Electron affinity and minimum direct gap of sheets that contain sulfur

We calculated the electron affinity and minimum direct gap of 9 sheets that contain sulfur with r2SCAN, using GPAW. The results are listed below. All structures had been relaxed beforehand with PBE+D3(BJ).

| crystal | form | electron affinity (eV) | minimum direct gap (eV) |
|---|---|---|---|
| TiS2 | 3 layers | 6.20 | 1.05 |
| Hf2TiS6 | single layer | 5.62 | 0.83 |
| PtS2 | turned 180°, S over S | 4.77 | 1.69 |
| InS | turned 180°, S over a hollow | 4.61 | 1.76 |
| NbS2Cl2 | 2 layers | 4.04 | 1.74 |
| Al2SeS | single layer | 3.90 | 3.08 |
| WS2 | single layer | 3.85 | 2.05 |
| As2S3 | 2 layers | 3.54 | 2.29 |
| WTeS | 2 layers | 3.10 | 1.78 |

The minimum direct gap is largest for Al2SeS, at 3.08 eV, and smallest for Hf2TiS6, at 0.83 eV. The electron affinity and the minimum direct gap tend to move in opposite directions: a larger electron affinity usually comes with a smaller minimum direct gap. Al2SeS and WTeS run counter to this tendency. The electron affinity of Al2SeS (3.90 eV) exceeds that of WTeS (3.10 eV), whereas the minimum direct gap of Al2SeS (3.08 eV) is larger than that of WTeS (1.78 eV). Al2SeS and WS2 share almost the same electron affinity (3.90 eV and 3.85 eV). The minimum direct gap still differs clearly, 3.08 eV for Al2SeS against 2.05 eV for WS2.